Listed below are 12 crystals that contain hydrogen together with their effective hole mass, density and band gap, each obtained from an LDA calculation in VASP 6.6.1.

| crystal | hole mass (mₑ) | density (g/cm³) | band gap (eV) |
|---|---|---|---|
| SnH5CI2BrN2 (Pm) | 0.1 | 3.7 | 0.4 |
| BaSr2Al3Si3H3 (R3) | 0.5 | 3.6 | 0.5 |
| KTlH4N2 (Pm) | 0.5 | 4.7 | 0.7 |
| CaLiH3 (cubic perovskite) | 0.2 | 1.9 | 0.9 |
| SnH5CIBr2N2 (Pm) | 0.2 | 3.5 | 0.9 |
| Na2TeH2O (Pm) | 0.7 | 3.1 | 1.1 |
| BaCaLi2H6 (Fm-3m) | 0.3 | 3.1 | 1.6 |
| BaLiH3 (cubic perovskite) | 0.3 | 4.1 | 2.1 |
| BaHI (P4/nmm) | 0.7 | 5.6 | 2.2 |
| AlAgH2CO5 (Imma) | 2.7 | 4.0 | 2.4 |
| KH (rock salt) | 0.9 | 1.6 | 3.0 |
| LaYH6O6 (P-6) | 1.0 | 4.5 | 3.7 |

On balance, a larger band gap goes with a larger effective hole mass in this set. An exception is CaLiH3 compared with BaSr2Al3Si3H3: although the band gap of CaLiH3 is larger (0.9 eV against 0.5 eV), its effective hole mass is smaller (0.2 mₑ against 0.5 mₑ). In terms of band gap, LaYH6O6 (3.7 eV) and SnH5CI2BrN2 (0.4 eV) mark the two ends of the range. Among the crystals that contain nitrogen, 3 in all, the mean band gap comes to 0.7 eV, whereas the other entries give a mean of 1.9 eV.

These results do not establish that all the crystals listed can be made, and some of them exist only on paper.